Tabulated minimum direct gaps for crystals of space group Cm

Here we turn to 6 crystals of space group Cm. Their minimum direct gaps, as listed in the table, come from calculations with LAK performed in VASP 6.6.1. Geometries were taken from an earlier relaxation with LDA. As for the mean atomic mass, it follows from the formula alone and is not a product of the calculations.

```
crystal,mean atomic mass (u),minimum direct gap (eV)
Bi3SbTe5Se,147,0.30
In2IBr,109,1.10
AlGa2InSb4,96,0.72
AlGa2InAs4,73,1.43
AlGa2InP4,51,2.10
AlGaIn2O6,42,2.89
```

- Crystals with a higher mean atomic mass tend to have a smaller minimum direct gap.
- The tendency is not without exceptions. Thus In2IBr has a higher mean atomic mass than AlGa2InSb4 (109 u against 96 u), yet its minimum direct gap is larger: 1.10 eV compared with 0.72 eV.
- Down the group, the minimum direct gap declines without interruption: AlGa2InP4 2.10 eV, AlGa2InAs4 1.43 eV, AlGa2InSb4 0.72 eV.